For this table we took 8 crystals of space group R-3m that contain boron and ran PBE calculations in VASP to get their volume per atom, density, formation energy and density of states near the Fermi level. Volumes from PBE are usually a bit larger than measured ones, and the densities correspondingly a bit too low.

| crystal | volume per atom (Å³) | density (g/cm³) | formation energy (eV/atom) | DOS within 0.2 eV of the Fermi level (states/eV per atom) |
|---|---|---|---|---|
| Al2CuB6 | 8.56 | 3.9 | 0.0460 | 0.16 |
| Al2CoB6 | 8.29 | 4.0 | −0.0285 | 0.35 |
| MnAl2B6 | 8.10 | 4.0 | −0.1073 | 0.34 |
| TaWB2 | 11.62 | 13.8 | −0.4302 | 0.35 |
| MoB2 | 9.20 | 7.1 | −0.4464 | 0.32 |
| TiTaB2 | 11.88 | 8.8 | −0.5246 | 0.37 |
| HfNbB2 | 13.16 | 9.2 | −0.5376 | 0.38 |
| Nb2BO | 11.96 | 7.4 | −1.1724 | 0.29 |

The highest formation energy in the table belonged to Al2CuB6 (0.0460 eV/atom), and the lowest formation energy belonged to Nb2BO (−1.1724 eV/atom). When we lined up volume per atom against formation energy, the crystals with a larger volume per atom mostly had a lower formation energy, though not in every case. Al2CuB6 and MnAl2B6 were among the cases that broke the trend. With 8.56 Å³, Al2CuB6 had a volume per atom that was larger than the 8.10 Å³ of MnAl2B6, and still its formation energy of 0.0460 eV/atom was higher than the −0.1073 eV/atom of MnAl2B6.